For 16 point defects in crystals that contain cadmium I calculated the defect formation energy and density of states near the Fermi level with PBE, running the calculations in Quantum ESPRESSO. The results are in the table that follows.

```
crystal     crystal structure                                             defect  defect formation energy (eV)  DOS within 0.4 eV of the Fermi level (states/eV per atom)
Zn5Cd                   P-6m2                       Cd vacancy, cell of 23 atoms                        -0.229                                                      0.293
Zn11Cd                   Pmm2                   O interstitial, cell of 25 atoms                        -1.851                                                      0.258
Li4In2CdPd                R3m  Cd-on-Li antisite (site 2 of 4), cell of 32 atoms                         0.258                                                      0.333
CdPd5As                P4/mmm                Pd-on-Cd antisite, cell of 28 atoms                         1.224                                                      0.500
CdPd5Se                P4/mmm                Se-on-Cd antisite, cell of 28 atoms                         1.628                                                      0.502
Ti2Cd                  I4/mmm                       Cd vacancy, cell of 26 atoms                         1.239                                                      0.840
NaCd3                   Fm-3m                       Na vacancy, cell of 31 atoms                         0.041                                                      0.328
CdFeO2                   R-3m                        O vacancy, cell of 27 atoms                         2.472                                                      0.472
CdSnTe2                  Cmmm  Cd-on-Te antisite (site 2 of 4), cell of 24 atoms                         1.211                                                      0.287
Cd2SeS                   R-3m                        S vacancy, cell of 27 atoms                         1.590                                                      0.125
Cd5Cu2               P6_3/mmc                   H interstitial, cell of 29 atoms                         0.547                                                      0.238
BaAlCdSi2                P3m1                       Cd vacancy, cell of 29 atoms                         0.175                                                      0.353
CdSe                rock salt                   H interstitial, cell of 33 atoms                         0.574                                                      0.077
MgCd4O5                  Immm          O vacancy (site 1 of 3), cell of 29 atoms                         2.725                                                      0.035
BaCd2Sb2                P-3m1                       Sb vacancy, cell of 29 atoms                         2.010                                                      0.135
Mg5Cd                    C2/m                  Cd interstitial, cell of 37 atoms                         1.846                                                      0.368
```

In this table I see no clear relation between the defect formation energy and the density of states near the Fermi level. Of all the crystals here, the Cd vacancy in Ti2Cd has the highest density of states near the Fermi level (0.840 states/eV per atom), while the O vacancy in MgCd4O5 has the lowest (0.035 states/eV per atom). Compare the Pd-on-Cd antisite in CdPd5As with the Cd vacancy in Ti2Cd. With 1.224 eV and 1.239 eV, the two are almost alike in defect formation energy, yet the density of states near the Fermi level is 0.500 states/eV per atom for the Pd-on-Cd antisite in CdPd5As and 0.840 states/eV per atom for the Cd vacancy in Ti2Cd.

For these neutral defects, the energies refer to atoms exchanged with the pure elements.